Calculated values of electron affinity, minimum direct gap and ionisation energy for films with (001) faces that contain oxygen

The table lists the electron affinity, minimum direct gap and ionisation energy of 6 films with (001) faces that contain oxygen, calculated with PBE+D3 in CP2K. Prior to these calculations, the structures were relaxed with PBEsol.

| crystal | crystal structure | film | electron affinity (eV) | minimum direct gap (eV) | ionisation energy (eV) |
|---|---|---|---|---|---|
| Mg2ZnO3(001) | Immm | 17.9 Å | 2.8 | 1.381 | 4.2 |
| Mg5Zn2O7(001) | C2/m | 13.2 Å | 2.4 | 2.674 | 4.4 |
| MgSiO3(001) | C2/c | 7.4 Å | 3.0 | 3.180 | 6.0 |
| LaGaO3(001) | Pnma | 8.3 Å | 3.3 | 2.676 | 6.0 |
| LiAlO2(001) | P4_12_12 | 4.7 Å | 2.6 | 3.539 | 6.2 |
| Al2O3(001) | C2/m | 10.9 Å | 4.0 | 2.697 | 6.7 |

The minimum direct gap was largest for LiAlO2(001) (3.539 eV) and smallest for Mg2ZnO3(001) (1.381 eV). When the crystals were compared pairwise, the one with the higher ionisation energy usually also had the larger minimum direct gap. An exception was Al2O3(001), whose ionisation energy of 6.7 eV exceeded the 6.0 eV of MgSiO3(001), while its minimum direct gap of 2.697 eV was smaller than the 3.180 eV of MgSiO3(001).